## Mean nearest-neighbour distance and density of crystals that contain sulfur

Listed here are 11 crystals that contain sulfur together with their mean nearest-neighbour distance and density, each value having been calculated at the rev-vdW-DF2 level in CP2K.

\begin{tabular}{lrrr}
\hline
crystal & structure & mean nearest-neighbour distance (Å) & density (g/cm³) \\
\hline
Nb3MoS8 & Cm & 2.46 & 4.593 \\
WSnSeS3 & P3m1 & 2.55 & 6.281 \\
ZrMoS4 & P-6m2 & 2.51 & 4.345 \\
HgS & wurtzite & 2.59 & 7.189 \\
WTeS & R3m & 2.54 & 8.839 \\
Rb2Pd3S4 & Fddd & 2.62 & 4.639 \\
Al2CS & R-3m & 2.22 & 3.349 \\
CdHg4S5 & I-4m2 & 2.58 & 6.697 \\
ZnS & zinc blende & 2.35 & 4.042 \\
Pb2TeS & P4/mmm & 3.18 & 7.390 \\
Ti2SnS6 & P-3m1 & 2.49 & 3.690 \\
\hline
\end{tabular}

The mean nearest-neighbour distance is largest for Pb2TeS, with 3.18 Å, and smallest for Al2CS, with 2.22 Å. As a rule, those crystals whose density is higher also have a mean nearest-neighbour distance that is larger. Not every crystal fits. WTeS has a higher density than Rb2Pd3S4 (8.839 g/cm³ against 4.639 g/cm³), but a smaller mean nearest-neighbour distance (2.54 Å against 2.62 Å).